For 14 crystals of space group Pmmm, the table gives degree of spin polarisation near the Fermi level, volume per atom and density. Everything in it was computed with PBEsol in VASP.

```
crystal     degree of spin polarisation (%)  volume per atom (Å³)  density (g/cm³)
Zr2HfCr                               17.12                 19.22            8.921
LiLaVAs2                              22.55                 19.04            6.045
Ba2CaFeO4                             22.56                 16.77            5.378
NbCoAgRu                              63.80                 14.08           10.638
FePd3                                 43.16                 13.95           11.160
TaAlCoRu                              36.54                 13.64           11.194
AlCo2Pt                               62.98                 12.25           11.524
Fe3Ni3Pt2                             41.89                 12.03           12.660
CoNi2Pt                               65.72                 11.71           13.168
MnCoNi5Ir                             21.77                 11.16           11.149
MnFe2CoNi4                            41.24                 10.92            8.753
ErZrC4                                77.26                 10.21            8.311
ErHfC4                                78.45                 10.04           10.856
ErTiC4                                69.83                  9.24            7.885
```

Crystals with a larger volume per atom mostly have a lower degree of spin polarisation near the Fermi level, though not in every case. It doesn't hold for NbCoAgRu and MnCoNi5Ir. With 14.08 Å³ against 11.16 Å³, NbCoAgRu has the larger volume per atom of the two, yet its degree of spin polarisation near the Fermi level (63.80 %) is higher than that of MnCoNi5Ir (21.77 %). For ErTiC4 69.83 %, ErZrC4 77.26 %, ErHfC4 78.45 %, where only one element is replaced by the next one down its group, the degree of spin polarisation near the Fermi level increases steadily.